### Lattice parameter a, density and effective hole mass across crystals of space group F-43m that contain oxygen

The table below lists 14 crystals of space group F-43m that contain oxygen with their lattice parameter a, density and effective hole mass, all of them calculated with PBE in VASP 6.6.1.

```
crystal     a (Å)  density (g/cm³)  hole mass (mₑ)
Li5PO        7.47             1.30             0.3
Li5AsO       7.58             1.92             0.2
Li5SbO       7.80             2.41             0.2
K2ZrZnO4     8.97             2.75             3.2
MgSc4ZnO8    8.82             3.85             1.1
ZnAl4CdO8    8.34             4.74             0.9
BaLiScTeO6   7.92             5.52             1.0
Ni4SiGeO8    8.22             5.54             1.6
BaSrHfTiO6   8.16             6.70             1.2
LaMgTlMoO6   8.01             7.22             1.1
LaZrAlPbO6   7.98             7.32             0.9
CdCo4HgO8    8.48             7.37             5.8
LaTlCdMoO6   8.32             7.48             1.3
LaHfAlPbO6   7.95             8.55             0.9
```

The lattice parameter a and the effective hole mass go the same way on the whole, in that the larger the one, the larger the other, as a rule rather than without fail. The tendency does not hold for every pair. MgSc4ZnO8 has the larger lattice parameter a (8.82 Å against 8.22 Å for Ni4SiGeO8), yet its effective hole mass of 1.1 mₑ is smaller than that of Ni4SiGeO8, at 1.6 mₑ. We see the same kind of exception again with ZnAl4CdO8 and LaMgTlMoO6. Here ZnAl4CdO8 has the larger lattice parameter a, 8.34 Å against 8.01 Å for LaMgTlMoO6, so you might expect its effective hole mass to follow, but the effective hole mass of ZnAl4CdO8 is smaller, at 0.9 mₑ compared with 1.1 mₑ. Of the crystals here, 3 contain cadmium. Their mean effective hole mass is 2.7 mₑ, against 1.1 mₑ for the others.